**Results for crystals of four elements: formation energy and volume per atom**

This table gives computed formation energy and volume per atom for 16 crystals of four elements. The calculations used SevenNet-l3i5 as implemented in SevenNet.

```
crystal     structure  formation energy (eV/atom)  volume per atom (Å³)
Al2GaInO6          R3                      -2.298                  10.1
LuYAl2O6         Pmma                      -3.302                  10.3
YAlBN3           P3m1                      -0.691                  11.6
Ba2SrTi3O9         Pm                      -3.109                  13.2
MgZn4SnO6          Cm                      -1.505                  13.4
ZrSn2Pb3O9     P4/mmm                      -1.700                  14.3
CaPbSb4O12      P-31m                      -1.670                  14.6
Ti2NbVGe8        C222                      -0.344                  15.9
NbV2MoS8         Pmmm                      -0.642                  18.8
BaTiGaIr        F-43m                       0.141                  19.0
AlGa2InS6          R3                      -0.606                  19.5
In2AgAu6Pd       P3m1                      -0.094                  20.8
Ga4In2As5P         Pm                      -0.312                  25.1
ZnHg2Se2S          Cm                      -0.358                  27.0
HfSiGeS6           P2                      -0.565                  33.4
Cs2ZrI3Br3        R3m                      -1.579                  43.9
```

In most cases, the crystals with a higher formation energy also have a larger volume per atom. An exception appears for Ti2NbVGe8 and Cs2ZrI3Br3. Their formation energies are -0.344 eV/atom and -1.579 eV/atom, so the formation energy of Ti2NbVGe8 is higher. Their volumes per atom are 15.9 Å³ and 43.9 Å³, so the volume per atom of Ti2NbVGe8 is smaller. For the 6 crystals that contain oxygen, the formation energy averages -2.264 eV/atom. For the others, it averages -0.505 eV/atom.